### Values of surface energy and minimum direct gap in films with (110) faces

This entry gives the calculated surface energy and minimum direct gap for 20 films with (110) faces, obtained with r2SCAN in the unnamed plane-wave code.

| crystal | crystal structure | film | surface energy (J/m²) | minimum direct gap (eV) |
|---|---|---|---|---|
| In2GeTe(110) | I-42d | 9.0 Å | 0.5 | 1.100 |
| Ba2Sn3O8(110) | C2/m | 5.7 Å | 0.9 | 2.701 |
| HfTiNi2Sn2(110) | Pmn2_1 | 3.8 Å | 1.9 | 0.281 |
| LiCl(110) | rock salt | 14.3 Å | 0.4 | 5.944 |
| HgTe(110) | zinc blende | 11.5 Å | 0.2 | 0.619 |
| TiO2(110) | P4_2/mnm | 13.0 Å | 0.6 | 2.484 |
| CuCl(110) | zinc blende | 5.6 Å | 0.0 | 1.987 |
| BaSe(110) | rock salt | 9.3 Å | 0.7 | 2.484 |
| YPO4(110) | I4_1/amd | 12.2 Å | 1.1 | 5.510 |
| ScPdSb(110) | half-Heusler | 8.9 Å | 1.3 | 0.186 |
| SiS2(110) | I-42d | 11.7 Å | 0.7 | 2.856 |
| Pb2SeS(110) | P4mm | 15.3 Å | 0.2 | 1.040 |
| Ca2Ge3O8(110) | C2/m | 15.4 Å | 1.0 | 3.780 |
| LaSO(110) | Cmce | 13.4 Å | 1.0 | 2.138 |
| GeO2(110) | rutile | 15.7 Å | 1.2 | 2.229 |
| NaH(110) | rock salt | 10.2 Å | 0.5 | 4.169 |
| BeSe(110) | zinc blende | 3.7 Å | 0.4 | 4.613 |
| Rb2Se(110) | antifluorite | 5.7 Å | 0.2 | 2.102 |
| ZrO2(110) | P2_1/c | 7.3 Å | 1.4 | 4.328 |
| SiO2(110) | rutile | 15.0 Å | 1.4 | 4.779 |

The table reveals no clear link between the surface energy and the minimum direct gap. The table places HfTiNi2Sn2(110) at the top in surface energy with 1.9 J/m² and CuCl(110) at the bottom with 0.0 J/m². The 4 crystals that contain selenium have a mean surface energy of 0.4 J/m², the others a mean of 0.9 J/m².